We calculated the minimum direct gaps of 6 crystals of space group P2_1/c with r2SCAN in GPAW. The table reports the results. The formula alone fixes the mean atomic mass listed in the table.

| crystal | mean atomic mass (u) | minimum direct gap (eV) |
|---|---|---|
| K2SnBr6 | 75 | 2.22 |
| Pb2O3 | 92 | 1.52 |
| PbSe2O5 | 56 | 3.66 |
| Sn2O3 | 57 | 1.74 |
| Ge2O3 | 39 | 2.23 |
| YTaO4 | 56 | 3.24 |

- As a rule, a larger minimum direct gap goes with a lower mean atomic mass, though the rule need not hold for every pair.
- PbSe2O5 and Ge2O3 form an exception. The minimum direct gap of PbSe2O5 (3.66 eV) is larger than that of Ge2O3 (2.23 eV). Even so, the mean atomic mass of PbSe2O5 (56 u) is higher than that of Ge2O3 (39 u).
- K2SnBr6 and Ge2O3 have nearly the same minimum direct gap, 2.22 eV and 2.23 eV. Their mean atomic masses differ clearly, at 75 u and 39 u.